# Survey of defect formation energy, outward shift of the neighbours and maximum shift of a host atom across point defects in crystals that contain zinc

This table reports calculated defect formation energy, outward shift of the neighbours and maximum shift of a host atom for 18 point defects in crystals that contain zinc. All values come from SevenNet-l3i5 calculations performed in SevenNet.

| crystal | crystal structure | defect | defect formation energy (eV) | mean outward shift of neighbours (Å) | max. shift of a host atom (Å) |
|---|---|---|---|---|---|
| ZnN6 | C2 | N vacancy (site 6 of 8), cell of 41 atoms | -0.943 | -0.418 | 1.19 |
| Zn2Cd4PdPt | Pmm2 | Pd-on-Zn antisite (next to 8 Cd, 2 Pt and 2 Zn), cell of 32 atoms | -0.592 | -0.009 | 0.17 |
| Zn2BeCdS4 | P3m1 | Zn-on-Cd antisite, cell of 32 atoms | -0.574 | -0.141 | 0.20 |
| Zn5Se2S3 | Cm | S-on-Se antisite (site 2 of 2), cell of 30 atoms | -0.240 | -0.091 | 0.10 |
| ZnCd2HgS4 | P3m1 | Cd-on-Zn antisite, cell of 32 atoms | 0.120 | 0.140 | 0.16 |
| ZnCdTeSe | R3m | Te-on-Se antisite, cell of 28 atoms | 0.461 | 0.126 | 0.13 |
| ZnNi | P4/mmm | Ni vacancy, cell of 31 atoms | 0.759 | -0.015 | 0.08 |
| ZnSnAsP | R3m | Zn-on-P antisite, cell of 28 atoms | 0.782 | 0.044 | 0.34 |
| ZnS | P6_3mc | S vacancy (site 1 of 3), cell of 35 atoms | 2.287 | -0.280 | 0.61 |
| Mg5ZnO6 | Cmmm | Zn-on-Mg antisite (site 2 of 3), cell of 24 atoms | 2.787 | 0.027 | 0.03 |
| Zn5CdS6 | P3m1 | S vacancy (site 3 of 6), cell of 35 atoms | 3.401 | -0.068 | 0.75 |
| MgZn4O5 | R3m | O vacancy (site 2 of 5), cell of 29 atoms | 4.024 | -0.217 | 0.26 |
| Zn5CdO6 | R3 | O vacancy (site 1 of 4), cell of 23 atoms | 4.243 | -0.153 | 0.25 |
| MgZnO2 | P3m1 | O vacancy (next to 1 Mg and 3 Zn), +1.5% biaxial strain in the (0001) plane, cell of 35 atoms | 4.578 | -0.159 | 0.23 |
| MgZn2CdO4 | P3m1 | O vacancy (next to 1 Mg and 3 Zn), cell of 31 atoms | 4.633 | -0.073 | 0.12 |
| MgZn5O6 | C222 | Zn vacancy (site 3 of 3), cell of 23 atoms | 5.468 | 0.216 | 0.23 |
| Mg2ZnO3 | Immm | Mg vacancy, cell of 29 atoms | 6.843 | 0.154 | 0.18 |
| MgZnAl4O8 | F-43m | O vacancy (next to 3 Al and 1 Mg), cell of 27 atoms | 7.544 | -0.134 | 0.33 |

No consistent tendency in the defect formation energy can be read from the outward shift of the neighbours for this set of crystals. Defect energies are given for neutral defects, taking the pure elements as the source and sink of exchanged atoms.